Table of work function and density of states near the Fermi level for films with (100) faces

The unnamed code was used with HSE06 for all entries. The table holds work function and density of states near the Fermi level. It covers 12 films with (100) faces. The structures came from an earlier relaxation. That relaxation used r2SCAN.

| crystal | crystal structure | film | work function (eV) | DOS within 0.2 eV of the Fermi level (states/eV per atom) |
|---|---|---|---|---|
| Ta6Nb(100) | C2/m | 10.3 Å | 4.16 | 0.98 |
| Ni2PtRu3(100) | Pmma | 5.6 Å | 4.81 | 0.94 |
| Nb8Sn(100) | I4/mmm | 9.8 Å | 3.81 | 0.84 |
| Al4CoNiRu2(100) | I4/mmm | 4.2 Å | 4.79 | 0.54 |
| YPd2Ge2(100) | I4/mmm | 8.4 Å | 4.29 | 0.46 |
| BaPtSi3(100) | I4mm | 4.4 Å | 3.44 | 0.40 |
| ThPt2B2C(100) | I4/mmm | 3.8 Å | 4.36 | 0.35 |
| ThAu2Si2(100) | I4/mmm | 4.3 Å | 4.12 | 0.30 |
| Hf2TiN3(100) | P2_1/m | 10.8 Å | 3.96 | 0.28 |
| ThOsSi3(100) | I4mm | 6.3 Å | 4.16 | 0.25 |
| Ca2CuCl2O2(100) | I4/mmm | 7.6 Å | 5.33 | 0.21 |
| RuB2(100) | Pmmn | 14.3 Å | 5.05 | 0.16 |

The top value of the work function belongs to Ca2CuCl2O2(100): 5.33 eV. The bottom value belongs to BaPtSi3(100): 3.44 eV. Compare the work function with the density of states near the Fermi level. No clear pattern appears.